Using the unnamed code with PBEsol, we obtained the effective hole mass, maximum zone-centre phonon frequency without LO shift, Poisson's ratio and mean nearest-neighbour distance of 14 crystals that contain antimony, listed below.

| crystal | structure | hole mass (mₑ) | max. phonon at Γ, no LO shift (cm⁻¹) | Poisson's ratio | mean nearest-neighbour distance (Å) |
|---|---|---|---|---|---|
| SrCaMg4Sb4 | P2/m | 0.208 | 264.26 | 0.2312 | 2.9289 |
| GaAlSb2 | Pmn2_1 | 0.120 | 312.50 | 0.2633 | 2.6488 |
| Ca6BiSbN2 | Fm-3m | 0.121 | 417.07 | 0.1658 | 2.6115 |
| Al4Sb3As | P-43m | 0.176 | 348.40 | 0.2709 | 2.5634 |
| Al2SbAs | P3m1 | 0.229 | 367.78 | 0.2701 | 2.5171 |
| Al7Sb3As4 | R3m | 0.258 | 370.82 | 0.2700 | 2.5095 |
| Al5Sb2As3 | Imm2 | 0.309 | 351.24 | 0.2689 | 2.4959 |
| Al3SbAsP | Imm2 | 0.242 | 400.27 | 0.2749 | 2.4654 |
| AlGaSbP | Pm | 0.292 | 420.45 | 0.2596 | 2.4620 |
| Ga5SbAs2P2 | Imm2 | 0.101 | 346.06 | 0.2462 | 2.4335 |
| Ga3SbAsP | Cm | 0.074 | 349.53 | 0.2445 | 2.4209 |
| Sn2Sb2O7 | Fd-3m | 2.503 | 703.19 | 0.3078 | 2.1199 |
| CsSb4F13 | I-4 | 8.142 | 557.23 | 0.3154 | 2.0582 |
| B3SbAsP | P3m1 | 0.250 | 755.44 | 0.1631 | 2.0331 |

The effective hole mass ranges from 0.074 mₑ for Ga3SbAsP to 8.142 mₑ for CsSb4F13. As a general tendency, the effective hole mass is larger in crystals whose maximum zone-centre phonon frequency without LO shift is higher. An exception appears for Ca6BiSbN2 and Al5Sb2As3, where Ca6BiSbN2 has the higher maximum zone-centre phonon frequency without LO shift (417.07 cm⁻¹ against 351.24 cm⁻¹) but a smaller effective hole mass (0.121 mₑ against 0.309 mₑ).